**Summary of electron affinity, band gap and maximum atomic spin moment for films with (100) faces that contain oxygen**

The table below lists the electron affinity, band gap and maximum atomic spin moment of 6 films with (100) faces that contain oxygen, as calculated with r2SCAN in the unnamed code. All crystal structures had been relaxed with PBEsol before the present calculations were made.

```
crystal,crystal structure,film,electron affinity (eV),band gap (eV),max. spin moment of an atom (μB)
TiCrO4(100),Pmn2_1,7.3 Å,5.9,0.170,2.2
TiVO4(100),P-42_1m,9.1 Å,5.4,0.324,1.2
HfVO4(100),P2_1,4.8 Å,4.9,0.793,0.7
NbVO4(100),Imm2,7.9 Å,4.2,0.186,1.4
GdGa2InO6(100),–,"13 Å, Gd at the surface",3.9,2.353,6.8
Li2VAlO4(100),–,"10 Å, V at the surface",2.2,0.908,1.5
```

- The electron affinity ranges from 2.2 eV for Li2VAlO4(100) to 5.9 eV for TiCrO4(100).
- The data indicate that electron affinity and band gap tend to move in opposite directions. A larger electron affinity is mostly accompanied by a smaller band gap.
- The tendency is not followed by TiVO4(100) and NbVO4(100). Here TiVO4(100) has the larger electron affinity, 5.4 eV compared with 4.2 eV, while its band gap of 0.324 eV is larger than the value of 0.186 eV for NbVO4(100).